### Crystals that contain strontium: minimum direct gap and effective electron mass

The table below lists minimum direct gap and effective electron mass for 11 crystals that contain strontium, all calculated with LDA in SIESTA. All structures were first relaxed with r2SCAN. Such calculations leave open whether every crystal here can be made. Several are known only on paper.

| crystal | structure | minimum direct gap (eV) | electron mass (mₑ) |
|---|---|---|---|
| Sr2Ca2BiSbO | I4mm | 0.963 | 0.17 |
| Ba2Sr2P2O | I4/mmm | 0.598 | 0.19 |
| Sr2HfPbO6 | Fm-3m | 2.394 | 0.32 |
| BaSrHfSnO6 | Pmmm | 3.356 | 0.35 |
| Sr2ScNbO6 | P4/mmm | 0.856 | 0.41 |
| BaSrZr2O6 | P4/mmm | 3.378 | 0.47 |
| SrZrO3 | cubic perovskite | 3.491 | 0.47 |
| SrAl2B2O7 | R32 | 4.603 | 0.54 |
| BaSrZr2O6 | Imm2 | 3.419 | 0.63 |
| SrHfAl2O6 | R32 | 3.753 | 0.73 |
| Sr2HfTiO6 | Amm2 | 3.038 | 2.45 |

Crystals with a larger effective electron mass tend to have a larger minimum direct gap as well. Against the trend, Sr2HfTiO6 combines a larger effective electron mass than SrZrO3 (2.45 mₑ versus 0.47 mₑ) with a smaller minimum direct gap (3.038 eV versus 3.491 eV).

A further exception is Sr2ScNbO6: its effective electron mass of 0.41 mₑ is larger than the 0.32 mₑ of Sr2HfPbO6, yet its minimum direct gap of 0.856 eV is smaller than that of Sr2HfPbO6 (2.394 eV). In this set the minimum direct gap is largest for SrAl2B2O7 (4.603 eV) and smallest for Ba2Sr2P2O (0.598 eV).